Calculated mean nearest-neighbour distance and maximum zone-centre phonon frequency without LO shift of crystals that contain carbon

For 10 crystals that contain carbon, the mean nearest-neighbour distance and maximum zone-centre phonon frequency without LO shift were calculated with PBEsol in the unnamed plane-wave code and are given in the table.

| crystal | structure | mean nearest-neighbour distance (Å) | max. phonon at Γ, no LO shift (cm⁻¹) |
|---|---|---|---|
| ZnAlC | half-Heusler | 2.27 | 269.8 |
| Hf2GaC | R-3m | 2.41 | 606.5 |
| Ti2Nb2CN3 | P4mm | 2.11 | 635.0 |
| NiPbC | half-Heusler | 2.46 | 212.0 |
| Nb4CN2 | I-4m2 | 2.15 | 630.1 |
| SnCO4 | P2 | 1.53 | 1328.2 |
| Mo6C5 | C2/m | 2.07 | 767.9 |
| SiC3O8 | C2 | 1.39 | 1230.9 |
| ZnAl3C3 | R3m | 1.99 | 704.7 |
| Mg2C3 | Pnnm | 1.67 | 1742.7 |

Of all entries, Mg2C3 has the highest maximum zone-centre phonon frequency without LO shift (1742.7 cm⁻¹) and NiPbC the lowest maximum zone-centre phonon frequency without LO shift (212.0 cm⁻¹). As a tendency, the mean nearest-neighbour distance and the maximum zone-centre phonon frequency without LO shift move in opposite directions. Mg2C3 and SiC3O8 are one exception to this tendency: Mg2C3 has the larger mean nearest-neighbour distance (1.67 Å against 1.39 Å), yet its maximum zone-centre phonon frequency without LO shift is higher (1742.7 cm⁻¹ against 1230.9 cm⁻¹).